We used UPET with PET-OMat-S to calculate the shear modulus, bulk modulus, mean nearest-neighbour distance and Poisson's ratio of 10 crystals that contain chlorine. The table shows the values.

```
crystal        structure  shear modulus (GPa)  bulk modulus (GPa)  mean nearest-neighbour distance (Å)  Poisson's ratio
Cs2SnPbCl6        P4/mmm                    9                  22                               3.0611             0.31
Li6VBr4Cl4        I4/mmm                   16                  24                               2.5815             0.23
Na3LiBr3Cl           R3m                    4                  16                               2.5998             0.39
CsLiBrCl          P4/nmm                    6                  15                               2.7249             0.32
Cu6TeSCl2             C2                   15                  63                               2.3138             0.39
GePbCl4             R-3m                    7                  40                               2.8810             0.42
CsRbSn4Br5Cl5         P1                    4                   6                               2.8257             0.23
BaClF             P4/nmm                   18                  40                               2.8772             0.31
Ca6As3Br2Cl         P31m                    7                  32                               2.8854             0.39
Na2BrCl           P4/mmm                   13                  21                               2.9364             0.25
```

The mean nearest-neighbour distance is largest for Cs2SnPbCl6 and smallest for Cu6TeSCl2. The bulk modulus shows no clear trend with the mean nearest-neighbour distance.